## Calculated minimum optical phonon frequency and Grüneisen parameter for crystals of two elements

Below, minimum optical phonon frequency and Grüneisen parameter for 10 crystals of two elements. All of it was calculated in VASP 6.6.1 at the PBEsol level.

<table>
<tr><th>crystal</th><th>min. optical phonon at Γ (cm⁻¹)</th><th>Grüneisen parameter at 300 K</th></tr>
<tr><td>NiGe2 (fluorite)</td><td>182</td><td>1.954</td></tr>
<tr><td>VN (WC type)</td><td>577</td><td>1.497</td></tr>
<tr><td>Li2O (antifluorite)</td><td>451</td><td>1.362</td></tr>
<tr><td>LiAl (Fd-3m)</td><td>273</td><td>1.341</td></tr>
<tr><td>MoC (P6_3/mmc)</td><td>200</td><td>1.295</td></tr>
<tr><td>Zr2Fe (I4/mcm)</td><td>70</td><td>1.159</td></tr>
<tr><td>CO2 (P4_32_12)</td><td>159</td><td>0.887</td></tr>
<tr><td>BeO (P4_2/mnm)</td><td>181</td><td>0.860</td></tr>
<tr><td>SiSe2 (I-42d)</td><td>65</td><td>0.497</td></tr>
<tr><td>Si7Sn (R3m)</td><td>59</td><td>0.443</td></tr>
</table>

As the minimum optical phonon frequency goes up, the Grüneisen parameter mostly goes up with it. The trend fails for Li2O and NiGe2. Li2O leads in minimum optical phonon frequency, 451 cm⁻¹ to 182 cm⁻¹, and yet its Grüneisen parameter of 1.362 is smaller than the 1.954 of NiGe2.